# Calculated volume per atom and maximum zone-centre phonon frequency without LO shift for crystals that contain tantalum

We calculated the volume per atom and maximum zone-centre phonon frequency without LO shift of 15 crystals that contain tantalum with PET-MAD-S 1.6, using UPET, and the results are collected in the table. The mean atomic mass in the table is taken from the formula rather than from the calculations.

| crystal | volume per atom (Å³) | mean atomic mass (u) | max. phonon at Γ, no LO shift (cm⁻¹) |
|---|---|---|---|
| ZrTa2 (I4/mmm) | 19.84 | 151 | 143 |
| Ta3Nb2 (I4/mmm) | 18.18 | 146 | 167 |
| Ba3Mg2Ta3Sb10 (Amm2) | 26.93 | 123 | 258 |
| TaNb3Sb4 (Pmm2) | 21.40 | 118 | 239 |
| Ta5NbN3 (Cm) | 13.37 | 116 | 590 |
| ZrTaGe2 (Pmmm) | 17.86 | 104 | 295 |
| TaNi2 (I4/mmm) | 12.92 | 99 | 268 |
| HfTa2Nb3C6 (Cm) | 11.38 | 74 | 647 |
| TaMo2N3 (P-3m1) | 10.28 | 69 | 529 |
| TaNb2CN2 (C2) | 11.08 | 68 | 619 |
| Ta3VS10 (Pmm2) | 21.63 | 65 | 454 |
| Ta3VS10 (Pm) | 23.38 | 65 | 462 |
| Ta2VSi6 (C222) | 13.67 | 65 | 424 |
| Ta3VO10 (Pm) | 13.26 | 54 | 982 |
| Li2TaAgO4 (P-6m2) | 13.00 | 46 | 730 |

The maximum zone-centre phonon frequency without LO shift spans from 143 cm⁻¹ for ZrTa2 up to 982 cm⁻¹ for Ta3VO10. If we compare the maximum zone-centre phonon frequency without LO shift with the mean atomic mass, the one generally rises as the other falls, though not in every case. One exception is Ta5NbN3 compared with Ta2VSi6. Although the maximum zone-centre phonon frequency without LO shift of Ta5NbN3 is higher, at 590 cm⁻¹ against 424 cm⁻¹, its mean atomic mass of 116 u is higher than the 65 u of Ta2VSi6.